Lattice parameter a, density of states near the Fermi level, product of resistivity and mean free path and density: calculated values for crystals of space group Pm-3m that contain nitrogen

This table gives calculated values of the lattice parameter a, density of states near the Fermi level, product of resistivity and mean free path and density for 10 crystals of space group Pm-3m that contain nitrogen, obtained with PBE in VASP.

| crystal | a (Å) | DOS within 0.2 eV of the Fermi level (states/eV per atom) | resistivity × mean free path (×10⁻¹⁶ Ω m²) | density (g/cm³) |
|---|---|---|---|---|
| Sc3AlN | 4.42 | 0.48 | 19.37 | 3.4 |
| Mg3CdN | 4.37 | 0.33 | 17.74 | 4.0 |
| Fe3RhN | 3.84 | 0.92 | 9.09 | 8.3 |
| Fe3PdN | 3.86 | 0.84 | 10.81 | 8.3 |
| YSc3N | 4.65 | 1.72 | 8.04 | 3.9 |
| CdNi3N | 3.86 | 0.69 | 14.37 | 8.7 |
| Ca3GeN | 4.82 | 0.76 | 19.19 | 3.1 |
| CdCo3N | 3.85 | 0.89 | 11.36 | 8.9 |
| Sc3InN | 4.47 | 0.49 | 20.27 | 4.9 |
| Fe3NiN | 3.78 | 0.99 | 10.37 | 7.4 |

The product of resistivity and mean free path ranges from 8.04 ×10⁻¹⁶ Ω m² for YSc3N to 20.27 ×10⁻¹⁶ Ω m² for Sc3InN. In most of the table, where the product of resistivity and mean free path is larger, the density of states near the Fermi level is lower.

Sc3InN and Mg3CdN run against this tendency. Although the product of resistivity and mean free path of Sc3InN is larger, 20.27 ×10⁻¹⁶ Ω m² as against 17.74 ×10⁻¹⁶ Ω m², its density of states near the Fermi level (0.49 states/eV per atom) is higher than that of Mg3CdN (0.33 states/eV per atom). Of the crystals in the table, 3 contain iron. Their mean product of resistivity and mean free path is 10.09 ×10⁻¹⁶ Ω m², against 15.76 ×10⁻¹⁶ Ω m² for the remaining crystals.